The table below gives the bulk modulus, Debye temperature and volume per atom of 8 crystals that contain niobium, as calculated with MACE-MPA-0 in MACE.

| crystal | structure | bulk modulus (GPa) | elastic Debye temperature (K) | volume per atom (Å³) |
|---|---|---|---|---|
| NbCo2Cu | P3m1 | 141 | 314.4 | 13.326 |
| Ta3Nb | Fm-3m | 186 | 182.2 | 18.263 |
| NbGeO4 | Cmmm | 190 | 600.9 | 11.141 |
| Ta3Nb3Al4 | Amm2 | 204 | 423.5 | 17.097 |
| NbW2Si5Ge | Cm | 238 | 576.8 | 14.090 |
| Ta4NbVN6 | P3 | 243 | 391.6 | 10.914 |
| Ti2NbN3 | Cmmm | 266 | 700.7 | 10.018 |
| TaNbV2C4 | P4/mmm | 317 | 703.0 | 10.247 |

Of the crystals in the table, Ta3Nb has the largest volume per atom, at 18.263 Å³, and Ti2NbN3 the smallest, at 10.018 Å³. As a rule, the volume per atom and the bulk modulus move in opposite directions in this table, although individual crystals may depart from this. An exception is found in Ta3Nb3Al4 and NbCo2Cu. The volume per atom of Ta3Nb3Al4 is larger (17.097 Å³ against 13.326 Å³), but its bulk modulus, at 204 GPa, is higher than that of NbCo2Cu, at 141 GPa. A further exception is found in NbW2Si5Ge and NbGeO4: NbW2Si5Ge has the larger volume per atom (14.090 Å³ against 11.141 Å³), yet its bulk modulus (238 GPa) is higher than that of NbGeO4 (190 GPa).